The 10 crystals of space group P4/mmm in the table were treated with LDA in GPAW, and their mean nearest-neighbour distance and density are given as calculated. Calculated with LDA, volumes are usually slightly below measured values and densities slightly above. Not all of these crystals need be realizable, since calculations of this kind do not address synthesis, and some exist only on paper.

| crystal | mean nearest-neighbour distance (Å) | density (g/cm³) |
|---|---|---|
| Mg2PbPBr3 | 2.8027 | 4.944 |
| CsPbI2Br | 3.2300 | 5.102 |
| CoPdSi4 | 2.3268 | 5.583 |
| Sr2TiMnO6 | 2.0360 | 5.644 |
| FeRuSi4 | 2.3410 | 5.710 |
| Al3Cu2Ru | 2.5326 | 6.744 |
| CaTaNO2 | 2.1313 | 7.177 |
| HgPbF4 | 2.4053 | 9.054 |
| TaWSi4 | 2.6147 | 9.676 |
| TaAlCo6 | 2.4527 | 10.727 |

The density and the mean nearest-neighbour distance show no clear relation in this table. No crystal in the table exceeds CsPbI2Br in mean nearest-neighbour distance, at 3.2300 Å, and none falls below Sr2TiMnO6, at 2.0360 Å.